### Elastic constant C11, maximum atomic spin moment and shear modulus of crystals that contain oxygen

The table lists the elastic constant C11, maximum atomic spin moment and shear modulus of 8 crystals that contain oxygen, all calculated with PBEsol in the unnamed code.

| crystal | structure | C11 (GPa) | max. spin moment of an atom (μB) | shear modulus (GPa) |
|---|---|---|---|---|
| In2CuO4 | spinel | 178.6 | 0.6 | 38.9 |
| Ba2TiRuO6 | P4/mmm | 303.1 | 0.2 | 102.5 |
| Ba2MnCrO6 | P4/mmm | 277.4 | 2.6 | 105.6 |
| Sc2FeCoO6 | R3 | 328.7 | 3.6 | 79.1 |
| LiCuO2 | R-3m | 267.8 | 0.9 | 70.7 |
| Sr3Ti2RuO9 | P-3m1 | 327.3 | 1.0 | 106.7 |
| Gd2O3 | P-3m1 | 246.1 | 6.8 | 49.5 |
| La2MnCoO6 | R-3 | 246.0 | 2.6 | 50.6 |

Sc2FeCoO6 reaches the highest elastic constant C11 in the table (328.7 GPa), while In2CuO4 has the lowest (178.6 GPa). In most pairs of crystals, the one with the higher shear modulus also has the higher elastic constant C11. Ba2MnCrO6 and Sc2FeCoO6 go against this tendency. Ba2MnCrO6 has the higher shear modulus (105.6 GPa against 79.1 GPa), yet its elastic constant C11, 277.4 GPa, is lower than that of Sc2FeCoO6, 328.7 GPa.